The table below gives the maximum atomic spin moment and distance to the site's neighbours of 13 iron-doped crystals, which I calculated with PBEsol in the unnamed code.

| crystal | crystal structure | defect | max. spin moment of an atom (μB) | mean distance to neighbours (Å) |
|---|---|---|---|---|
| Sc5Co4Ni | P4/mmm | Fe-doped, cell of 40 atoms | 0.47 | 2.65 |
| Ru | hcp | Fe-doped, cell of 36 atoms | 1.18 | 2.64 |
| MoP | WC type | Fe-doped, cell of 36 atoms | 1.38 | 2.37 |
| Ni9Sn2Sb | P4/mmm | Fe-doped, cell of 48 atoms | 2.03 | 2.60 |
| TiAs | NiAs type | Fe-doped, −0.8% biaxial strain in the (0001) plane, cell of 36 atoms | 2.07 | 2.49 |
| MnGaCo2 | Heusler | Fe-doped, cell of 32 atoms | 2.65 | 2.43 |
| InCuSe2 | I-42d | Fe-doped, cell of 32 atoms | 2.67 | 2.40 |
| Y2Si2O7 | C2/m | Fe-doped, cell of 33 atoms | 2.83 | 1.76 |
| Cu2SiS3 | Cc | Fe-doped, cell of 36 atoms | 2.93 | 2.22 |
| BaLa2PdO5 | P4/mbm | Fe-doped, cell of 36 atoms | 3.27 | 1.95 |
| BN | wurtzite | Fe-doped, cell of 72 atoms | 3.29 | 1.81 |
| PbTiO3 | P4mm | Fe-doped, cell of 40 atoms | 3.32 | 2.45 |
| CaV2O5 | Pmmn | Fe-doped, cell of 32 atoms | 3.42 | 1.77 |

I find the largest value of maximum atomic spin moment for Fe-doped CaV2O5, 3.42 μB, and the smallest for Fe-doped Sc5Co4Ni, 0.47 μB. I see a general tendency for the distance to the site's neighbours to decrease as the maximum atomic spin moment increases. Fe-doped PbTiO3 and Fe-doped Y2Si2O7 go against this: Fe-doped PbTiO3 has the larger maximum atomic spin moment of the two (3.32 μB against 2.83 μB), yet its distance to the site's neighbours is larger (2.45 Å against 1.76 Å). With maximum atomic spin moment values of 3.29 μB and 3.32 μB, Fe-doped BN and Fe-doped PbTiO3 are almost equal in this respect, yet their distance to the site's neighbours differs clearly: 1.81 Å against 2.45 Å. Taking only the 4 crystals that contain oxygen, the mean maximum atomic spin moment is 3.21 μB, compared with 2.07 μB for all other entries.